For 9 crystals of space group P3m1 that contain sulfur, the effective hole mass, band gap, effective electron mass and lattice parameter a were calculated with LDA using CP2K 2026.2 and are given below.

| crystal | hole mass (mₑ) | band gap (eV) | electron mass (mₑ) | a (Å) |
|---|---|---|---|---|
| Mg5HgS6 | 0.414 | 1.23 | 0.19 | 4.0354 |
| MgCdHgS3 | 0.209 | 0.56 | 0.08 | 4.0853 |
| GaIn3Se2S2 | 0.154 | 0.34 | 0.09 | 3.8266 |
| Zn3Se2S | 0.247 | 1.30 | 0.11 | 3.8857 |
| Zn2Sn2SeS3 | 0.437 | 0.38 | 0.43 | 3.7781 |
| MgPbS2 | 0.612 | 0.87 | 0.42 | 4.0396 |
| Ga8Se7S | 0.206 | 0.74 | 0.12 | 3.7058 |
| GaInS2 | 0.253 | 0.82 | 0.14 | 3.6718 |
| Al8Se7S | 0.399 | 1.06 | 0.60 | 3.6790 |

Among the crystals listed, MgPbS2 has the largest effective hole mass, at 0.612 mₑ, and GaIn3Se2S2 the smallest, at 0.154 mₑ. A larger effective electron mass is in general accompanied by a larger effective hole mass. The tendency is not followed by Al8Se7S and MgPbS2. Although the effective electron mass of Al8Se7S is larger (0.60 mₑ against 0.42 mₑ), its effective hole mass is smaller than that of MgPbS2 (0.399 mₑ against 0.612 mₑ). For the 3 crystals that contain gallium, the mean effective hole mass amounts to 0.204 mₑ. For all others it is 0.386 mₑ.